We report here the volume per atom, formation energy and density of 13 crystals that contain osmium, as calculated at the PBEsol level in Quantum ESPRESSO. Mean atomic masses were computed from the chemical formulae and do not depend on the calculations.

| crystal | structure | volume per atom (Å³) | mean atomic mass (u) | formation energy (eV/atom) | density (g/cm³) |
|---|---|---|---|---|---|
| OsSb2 | Pnnm | 21.30 | 144.6 | -0.006 | 11.27 |
| OsAs2 | Pnnm | 16.89 | 113.4 | -0.219 | 11.14 |
| Os4GeSn3 | R3 | 16.57 | 148.7 | 0.372 | 14.91 |
| RuOs3GeSn3 | P1 | 16.47 | 137.6 | 0.249 | 13.87 |
| OsP2 | Pnnm | 14.54 | 84.1 | -0.602 | 9.60 |
| OsRe7 | P-6m2 | 14.46 | 186.7 | -0.030 | 21.45 |
| Ti3RuOs2 | P-3m1 | 14.27 | 104.2 | -0.724 | 12.12 |
| Ti2RuOs | Heusler | 14.24 | 96.8 | -0.733 | 11.28 |
| NiPt2Os | P4/mmm | 13.63 | 159.8 | 0.173 | 19.46 |
| Cd2Os2O7 | Fd-3m | 11.85 | 65.2 | -1.112 | 9.13 |
| Na2TaOsO6 | R-3 | 11.57 | 51.3 | -2.012 | 7.36 |
| Cu4OsN4 | P-43m | 10.95 | 55.6 | 0.567 | 8.44 |
| Co4OsN4 | P-43m | 9.86 | 53.6 | 0.270 | 9.02 |

Crystals with a larger volume per atom generally have a higher mean atomic mass as well. The comparison of OsAs2 with OsRe7 runs counter to this trend. Although OsAs2 has the larger volume per atom of the two (16.89 Å³ against 14.46 Å³), its mean atomic mass is lower (113.4 u against 186.7 u). With volumes per atom of 14.54 Å³ and 14.46 Å³, OsP2 and OsRe7 are nearly matched, but the mean atomic mass of OsP2 is 84.1 u and that of OsRe7 is 186.7 u. The series OsP2 14.54 Å³, OsAs2 16.89 Å³, OsSb2 21.30 Å³ differs only in one element, taken successively down a group, and the volume per atom rises monotonically along it.